The table lists 13 crystals of four elements with their minimum optical phonon frequency, maximum zone-centre phonon frequency without LO shift and volume per atom. I calculated all values with MACE-MPA-0 in MACE 0.3.16.

| crystal | min. optical phonon at Γ (cm⁻¹) | max. phonon at Γ, no LO shift (cm⁻¹) | volume per atom (Å³) |
|---|---|---|---|
| HfSi2SnO8 (Immm) | 68.27 | 844.93 | 10.211 |
| Nb3SiC2N2 (P-6m2) | −302.45 | 621.65 | 11.034 |
| Hf3Ti2Nb2C7 (Imm2) | 99.87 | 664.58 | 11.603 |
| TiTaCo9Mo (P4mm) | 96.45 | 269.90 | 11.857 |
| Ta3Nb3B4C2 (P-3m1) | 87.80 | 687.07 | 11.915 |
| TaGaN2O (C2/m) | −99.87 | 833.54 | 12.383 |
| ScIn2BN4 (P3m1) | −225.42 | 1035.16 | 13.340 |
| ZrHfGe2O6 (Pmm2) | −216.40 | 699.48 | 14.433 |
| Zr2TiVSi8 (P2) | 112.10 | 364.07 | 14.888 |
| NaLiTa2S6 (R3) | 61.70 | 456.00 | 20.956 |
| Ba2H3S6N (P-62m) | −64.52 | 2589.45 | 22.966 |
| YAuTeO (P3m1) | 10.04 | 336.18 | 23.511 |
| CdAu2SiSe4 (I-4) | −25.34 | 330.41 | 26.194 |

Sorting by maximum zone-centre phonon frequency without LO shift does not bring the volume per atom into any recognisable order. The volume per atom is largest for CdAu2SiSe4 and smallest for HfSi2SnO8, at 26.194 Å³ and 10.211 Å³ respectively. For the 3 entries that contain niobium, the mean volume per atom comes to 11.517 Å³. For the others it is 17.074 Å³. I list imaginary phonon frequencies as negative values. Any negative entry therefore means the structure is not stable as given.